Calculated volume per atom, density and effective hole mass for crystals of space group R-3

The following table gives the volume per atom, density and effective hole mass for 9 crystals of space group R-3. The values are results of r2SCAN calculations run in VASP 6.6.1.

```json
[
  {"crystal": "LaPb2BiO6", "volume per atom (Å³)": 16.6, "density (g/cm³)": 8.57, "hole mass (mₑ)": 2.3},
  {"crystal": "WSeO6", "volume per atom (Å³)": 10.8, "density (g/cm³)": 6.87, "hole mass (mₑ)": 2.3},
  {"crystal": "MgGeO3", "volume per atom (Å³)": 9.7, "density (g/cm³)": 4.97, "hole mass (mₑ)": 1.9},
  {"crystal": "LaScB2O6", "volume per atom (Å³)": 11.8, "density (g/cm³)": 4.23, "hole mass (mₑ)": 1.9},
  {"crystal": "TaNbAg2O6", "volume per atom (Å³)": 12.1, "density (g/cm³)": 8.01, "hole mass (mₑ)": 1.8},
  {"crystal": "TiZnCl6", "volume per atom (Å³)": 21.9, "density (g/cm³)": 3.09, "hole mass (mₑ)": 1.2},
  {"crystal": "LaScB2S6", "volume per atom (Å³)": 22.0, "density (g/cm³)": 3.00, "hole mass (mₑ)": 0.7},
  {"crystal": "LaScB2Se6", "volume per atom (Å³)": 25.5, "density (g/cm³)": 4.42, "hole mass (mₑ)": 0.6},
  {"crystal": "LaScB2Te6", "volume per atom (Å³)": 32.4, "density (g/cm³)": 4.98, "hole mass (mₑ)": 0.4}
]
```

As a rule, though not without exceptions, a larger volume per atom is accompanied by a smaller effective hole mass. The trend does not hold for all pairs. The volume per atom of LaPb2BiO6 is larger than that of MgGeO3 (16.6 Å³ against 9.7 Å³), but its effective hole mass is larger (2.3 mₑ against 1.9 mₑ). Taken as a group, the 5 crystals that contain oxygen have a mean effective hole mass of 2.0 mₑ, against 0.7 mₑ for the rest of the table.